Crystals of space group R-3m and their computed density, elastic constant C13, elastic constant C11 and bulk modulus

The table lists density, elastic constant C13, elastic constant C11 and bulk modulus for 8 crystals of space group R-3m. All values were calculated with PET-OMat-S in UPET 0.3.1.

| crystal | density (g/cm³) | C13 (GPa) | C11 (GPa) | bulk modulus (GPa) |
|---|---|---|---|---|
| TaWN | 16.3 | 230 | 374 | 272.3 |
| ZrMoN2 | 8.1 | 188 | 404 | 287.7 |
| Al4NiPtRu2 | 8.8 | 114 | 319 | 186.5 |
| FeCo2Pd4 | 10.3 | 95 | 267 | 162.4 |
| Mn3Co4 | 9.2 | 50 | 398 | 185.6 |
| Al2TeS | 4.2 | 39 | 92 | 53.5 |
| TlSbTe2 | 6.9 | 23 | 49 | 27.9 |
| Li4PCl | 1.4 | 5 | 66 | 23.2 |

On the whole, the elastic constant C13 follows the density upward. The tendency does not hold for FeCo2Pd4 and ZrMoN2. FeCo2Pd4 has a higher density (10.3 g/cm³ vs. 8.1 g/cm³). Its elastic constant C13 is nonetheless lower (95 GPa vs. 188 GPa).